**Calculated elastic constant C33 and elastic constant C11 of crystals of space group R3m**

For 11 crystals of space group R3m I computed the elastic constant C33 and elastic constant C11 with PET-OMAD-S in UPET. The table gives the results.

| crystal | C33 (GPa) | C11 (GPa) |
|---|---|---|
| VWCN | 503.10 | 491.1 |
| ZrSi4C5 | 426.08 | 376.8 |
| TiMoN | 399.79 | 354.7 |
| TaWSiC | 356.49 | 206.2 |
| Ga4InN5 | 347.20 | 295.6 |
| Al3In2As3P2 | 128.71 | 115.5 |
| Si5Sn3 | 119.96 | 109.3 |
| LiAsSe2 | 91.86 | 89.3 |
| MgIrAs2 | 80.86 | 95.6 |
| Zn3Pt3Sn2 | 68.80 | 73.9 |
| GePbSeS | 57.10 | 75.9 |

The elastic constant C33 ranges from 57.10 GPa for GePbSeS to 503.10 GPa for VWCN. Crystals with a higher elastic constant C33 mostly have a higher elastic constant C11 as well.

Compared with Ga4InN5, TaWSiC has a higher elastic constant C33 (356.49 GPa against 347.20 GPa) and still an elastic constant C11 that is lower (206.2 GPa against 295.6 GPa). Split by whether they contain carbon, the crystals give mean elastic constants C33 of 428.56 GPa (the 3 that do) and 161.78 GPa (the rest).